We calculated the distance to the site's neighbours and density of states near the Fermi level of 14 germanium-doped crystals with PBE, using the unnamed code. The results are summarized in the table.

```
crystal,crystal structure,defect,mean distance to neighbours (Å),DOS within 0.4 eV of the Fermi level (states/eV per atom)
NbReSi,P-62m,"Ge-doped, cell of 27 atoms",2.582,0.510
TiSi,Pnma,"Ge-doped, cell of 32 atoms",2.617,0.425
TiTaSi4,C2/m,"Ge-doped, cell of 36 atoms",2.644,0.424
ScZnSi,P-6m2,"Ge-doped, cell of 36 atoms",2.458,0.421
ZrSi2,Fddd,"Ge-doped, cell of 36 atoms",3.004,0.352
HfNbAlC,P-3m1,"Ge-doped, cell of 32 atoms",3.054,0.342
TiCoNiSi6,P3m1,"Ge-doped, cell of 36 atoms",2.619,0.302
Al3Cu2,P-3m1,"Ge-doped, +1.6% biaxial strain in the (0001) plane, cell of 45 atoms",2.800,0.300
Co4NiSi10,R-3m,"Ge-doped, cell of 45 atoms",2.369,0.292
Al5Mo,R-3c,"Ge-doped, cell of 36 atoms",2.813,0.288
Co3NiSi8,Pmmm,"Ge-doped, cell of 24 atoms",2.374,0.279
TaZnB4,Pmmm,"Ge-doped, cell of 24 atoms",2.474,0.197
Li5Al4,C2/m,"Ge-doped, cell of 72 atoms",2.934,0.161
AlGaAsN,P3m1,"Ge-doped, cell of 36 atoms",2.477,0.145
```

Knowing the density of states near the Fermi level of a crystal here says little about its distance to the site's neighbours.